Calculated volume per atom and formation energy of crystals of three elements

For 9 crystals of three elements, the volume per atom and formation energy were calculated with WC in SIESTA. The values are given below.

```
crystal                volume per atom (Å³)  formation energy (eV/atom)
AlGa7Ag4 (Amm2)                        19.2                      0.0277
NaTi2O4 (Pnma)                         10.4                     -3.0249
In6SbAs5 (Cm)                          29.6                     -0.1583
In2AgAu3 (C2/m)                        18.9                     -0.0750
Al4CuMo (I4/mmm)                       17.6                     -0.1825
Nb4P2O (P-6m2)                         15.5                     -0.9791
AlGa7Pt4 (Amm2)                        17.5                     -0.5976
Na2SnBi5 (I4/mmm)                      29.5                     -0.1544
NiPtSi (half-Heusler)                  13.8                     -0.5672
```

The largest volume per atom in the table is found for In6SbAs5 (29.6 Å³), the smallest for NaTi2O4 (10.4 Å³). The volume per atom and the formation energy tend to increase together. An exception is In6SbAs5: its volume per atom is larger than that of AlGa7Ag4 (29.6 Å³ against 19.2 Å³), yet its formation energy is lower (-0.1583 eV/atom against 0.0277 eV/atom).